Here we turn to 11 crystals that contain potassium. Their density and volume per atom, as calculated with SevenNet-l3i5 in SevenNet 0.13.0, are listed in the table that follows. The mean atomic mass in the table is not a result of the calculations but follows directly from the formula.

<table>
<tr><th>crystal</th><th>structure</th><th>density (g/cm³)</th><th>mean atomic mass (u)</th><th>volume per atom (Å³)</th></tr>
<tr><td>KBH4</td><td>F-43m</td><td>1.187</td><td>8.99</td><td>12.58</td></tr>
<tr><td>KScZr2O6</td><td>P4/mmm</td><td>4.289</td><td>36.25</td><td>14.03</td></tr>
<tr><td>KTeSeO6</td><td>Imma</td><td>4.363</td><td>37.96</td><td>14.45</td></tr>
<tr><td>KNaTaNbO6</td><td>Pmmm</td><td>5.521</td><td>43.19</td><td>12.99</td></tr>
<tr><td>KLaPdO3</td><td>C2/m</td><td>5.528</td><td>55.40</td><td>16.64</td></tr>
<tr><td>KTaSO2</td><td>P4/mmm</td><td>5.803</td><td>56.82</td><td>16.26</td></tr>
<tr><td>K2Sr8Si3S5</td><td>Fmm2</td><td>3.171</td><td>56.87</td><td>29.78</td></tr>
<tr><td>KAgMo2C2</td><td>P-6m2</td><td>6.200</td><td>60.48</td><td>16.20</td></tr>
<tr><td>RbKHg2F6</td><td>P4/mmm</td><td>5.442</td><td>63.97</td><td>19.52</td></tr>
<tr><td>RbKBr2</td><td>P4/mmm</td><td>3.366</td><td>71.09</td><td>35.08</td></tr>
<tr><td>KTlCl2</td><td>P4/mmm</td><td>3.838</td><td>78.59</td><td>34.00</td></tr>
</table>

- The volume per atom ranges from 12.58 Å³ for KBH4 up to 35.08 Å³ for RbKBr2.
- We can see a general tendency here: where the volume per atom is larger, the mean atomic mass is mostly higher as well.
- KLaPdO3 is one case that doesn't fit. Its volume per atom of 16.64 Å³ is larger than the 16.20 Å³ of KAgMo2C2. Its mean atomic mass of 55.40 u is lower than the 60.48 u of KAgMo2C2.
- Averaging over the 5 crystals that contain oxygen, we obtain a volume per atom of 14.87 Å³, whereas the rest of the table gives 24.53 Å³.